Table of minimum optical phonon frequency, mean nearest-neighbour distance and maximum zone-centre phonon frequency without LO shift, calculated with PET-OMat-S in UPET 0.3.1, covering 13 crystals of three elements.

| crystal | structure | min. optical phonon at Γ (cm⁻¹) | mean nearest-neighbour distance (Å) | max. phonon at Γ, no LO shift (cm⁻¹) |
|---|---|---|---|---|
| Na2LiH6 | P-62m | -2745.08 | 1.736 | 1943.51 |
| VNCl | Cmmm | -427.28 | 2.065 | 762.74 |
| SnAs2Se4 | I-4m2 | -147.95 | 2.695 | 152.49 |
| Ti2Pb3S7 | I4/mmm | -147.12 | 2.552 | 324.04 |
| LaNiAg | P-6m2 | 61.06 | 2.794 | 184.42 |
| MnCoSb6 | C2/m | 64.89 | 2.564 | 259.36 |
| MnFe2Pd3 | P4/mmm | 78.66 | 2.687 | 232.10 |
| KLaO2 | R-3m | 82.61 | 2.576 | 404.32 |
| AgPO3 | R-3 | 83.29 | 1.854 | 843.84 |
| CrAl8W | C2/m | 92.14 | 2.656 | 371.99 |
| InAlN2 | Pmc2_1 | 95.75 | 1.974 | 694.22 |
| TaNb5N6 | Pmm2 | 143.37 | 2.237 | 648.10 |
| NbWMo2 | P2/m | 154.93 | 2.760 | 253.00 |

On the whole, crystals with a larger mean nearest-neighbour distance have a lower maximum zone-centre phonon frequency without LO shift, though not without exception. Against the trend, KLaO2 has a maximum zone-centre phonon frequency without LO shift of 404.32 cm⁻¹, higher than the 324.04 cm⁻¹ of Ti2Pb3S7, even though its mean nearest-neighbour distance of 2.576 Å is larger than the 2.552 Å of Ti2Pb3S7. LaNiAg has the largest mean nearest-neighbour distance, at 2.794 Å. Na2LiH6 has the smallest, at 1.736 Å.

Negative values in the phonon table stand for imaginary frequencies. These show that the structure is not stable in this form.